The table reports Poisson's ratio and elastic constant C12 for 8 crystals of space group I-42d. These values were not measured but calculated, with MACE-MPA-0 in MACE. The column of mean atomic masses is given by the formula of each crystal rather than by the calculations.

| crystal | mean atomic mass (u) | Poisson's ratio | C12 (GPa) |
|---|---|---|---|
| ZnCl2 | 45.43 | 0.2402 | 0.86 |
| TiCdN2 | 47.07 | 0.3497 | 113.85 |
| AlAgO2 | 41.71 | 0.3922 | 92.07 |
| Ga2SiS | 49.90 | 0.3111 | 52.76 |
| CoCl2 | 43.28 | 0.2378 | 0.72 |
| Ga2GeSe | 72.76 | 0.3318 | 40.75 |
| AgGaS2 | 60.43 | 0.3513 | 52.75 |
| CdZnS2 | 60.48 | 0.3263 | 50.82 |

Values of the elastic constant C12 range from 0.72 GPa for CoCl2 to 113.85 GPa for TiCdN2. A broad positive relation between Poisson's ratio and elastic constant C12 is seen: the crystals with a higher Poisson's ratio mostly show a higher elastic constant C12. The tendency does not hold for Ga2GeSe and Ga2SiS. With a Poisson's ratio of 0.3318, Ga2GeSe exceeds Ga2SiS (0.3111), but its elastic constant C12, 40.75 GPa, is lower than that of Ga2SiS, 52.76 GPa. A similar Poisson's ratio does not imply a similar elastic constant C12, as shown by TiCdN2 (0.3497, 113.85 GPa) and AgGaS2 (0.3513, 52.75 GPa).